### Worked example: maximum gap near the Fermi level and change in volume per atom of point defects in crystals that contain arsenic

For this exercise we take 7 point defects in crystals that contain arsenic and tabulate their maximum gap near the Fermi level and change in volume per atom. Every value was calculated with PBEsol, using VASP 6.6.1.

```
crystal     crystal structure                                                                defect  max. gap near the Fermi level (eV)  change in volume (%)
Ga4As3P                   R3m                                                              16.7% Te                               0.233                 4.328
GaBAsP                    R3m  Zn-doped, −1.2% biaxial strain in the (0001) plane, cell of 28 atoms                               0.353                 0.379
GaAlAs2                   R3m                                                              12.5% Sn                               0.633                 2.143
Al2Ga4AsP5                 Cm                                                              12.5% Sn                               0.867                 2.431
Mg2AsCl                  P3m1                      25% Se, −1.2% biaxial strain in the (0001) plane                               1.131                 2.012
AlAs              zinc blende                                             P-doped, cell of 32 atoms                               1.306                -0.723
B6As                     R-3m                                            Si-doped, cell of 28 atoms                               1.928                 3.832
```

The change in volume per atom is largest for Ga4As3P with 16.7% Te (4.328 %) and smallest for P-doped AlAs (-0.723 %). No clear tendency links the changes in volume per atom to the maximum gaps near the Fermi level of these crystals.